## Progress table: Fermi velocity and density of states near the Fermi level of crystals that contain ruthenium

In this round I calculated Fermi velocity and density of states near the Fermi level for 12 crystals that contain ruthenium using FLEUR with PBEsol+SOC, and I list the values here. For the structures I used geometries previously relaxed with PBEsol. The mean atomic mass in the table is not a calculated result. It follows directly from the formula of each crystal.

```
crystal             mean Fermi velocity (×10⁵ m/s)  DOS within 0.2 eV of the Fermi level (states/eV per atom)  mean atomic mass (u)
GaRu (CsCl type)                               4.8                                                      0.882                  85.4
NbRu (CsCl type)                               3.4                                                      1.527                  97.0
TaRu (CsCl type)                               3.4                                                      1.491                 141.0
AlRu (CsCl type)                               5.6                                                      0.769                  64.0
Ti2RuMo (P4/mmm)                               4.8                                                      0.783                  73.2
ZrRu (CsCl type)                               6.9                                                      0.310                  96.1
RhRu3 (Cu3Au type)                             6.3                                                      0.947                 101.5
Nb2RuMo (P4/mmm)                               4.0                                                      0.467                  95.7
Cu2RuMo (P4/mmm)                               3.5                                                      0.717                  81.0
TiRu (CsCl type)                               7.3                                                      0.250                  74.5
HfRu (CsCl type)                               7.2                                                      0.232                 139.8
ScRu (CsCl type)                               5.2                                                      0.913                  73.0
```

- Of the crystals in the table, NbRu has the highest density of states near the Fermi level (1.527 states/eV per atom) and HfRu the lowest density of states near the Fermi level (0.232 states/eV per atom).
- As far as I can see, the Fermi velocity tends to run against the density of states near the Fermi level: where the density of states near the Fermi level is higher, the Fermi velocity is usually lower.
- I note an exception in RhRu3 compared with Nb2RuMo: its density of states near the Fermi level is higher (0.947 states/eV per atom versus 0.467 states/eV per atom), while its Fermi velocity is higher (6.3 ×10⁵ m/s versus 4.0 ×10⁵ m/s).
- ScRu and Cu2RuMo break the tendency as well. In my results ScRu has the higher density of states near the Fermi level, 0.913 states/eV per atom against 0.717 states/eV per atom for Cu2RuMo, while its Fermi velocity of 5.2 ×10⁵ m/s is higher than the 3.5 ×10⁵ m/s I obtained for Cu2RuMo.
- The density of states near the Fermi level shows no steady direction along TiRu 0.250 states/eV per atom, ZrRu 0.310 states/eV per atom, HfRu 0.232 states/eV per atom, where one element is replaced by the next one down its group.